# Maximum zone-centre phonon frequency without LO shift, band gap and minimum optical phonon frequency of crystals that contain mercury

Here are 6 crystals that contain mercury. The columns show maximum zone-centre phonon frequency without LO shift, band gap and minimum optical phonon frequency. These are calculated values. The method is PBEsol, and the program is the unnamed code.

| crystal | structure | max. phonon at Γ, no LO shift (cm⁻¹) | band gap (eV) | min. optical phonon at Γ (cm⁻¹) |
|---|---|---|---|---|
| HgO | P3_221 | 582.19 | 1.4 | 35.61 |
| HgS | R3m | 280.47 | 0.0 | 20.19 |
| HgTe | P3_221 | 165.34 | 0.4 | 21.95 |
| HgSe | P3_221 | 211.30 | 0.6 | 26.40 |
| HgS | P3_221 | 329.59 | 1.2 | 31.10 |
| Zn3HgS4 | P3m1 | 337.63 | 0.8 | 29.68 |

The top value of the band gap belongs to HgO: 1.4 eV. The bottom value belongs to HgS (R3m): 0.0 eV. Sort the crystals by minimum optical phonon frequency. Then sort them by band gap. The two orders are the same, with no exception. One element moves down its group in HgO 1.4 eV, HgS (P3_221) 1.2 eV, HgSe 0.6 eV, HgTe 0.4 eV. Each step lowers the band gap.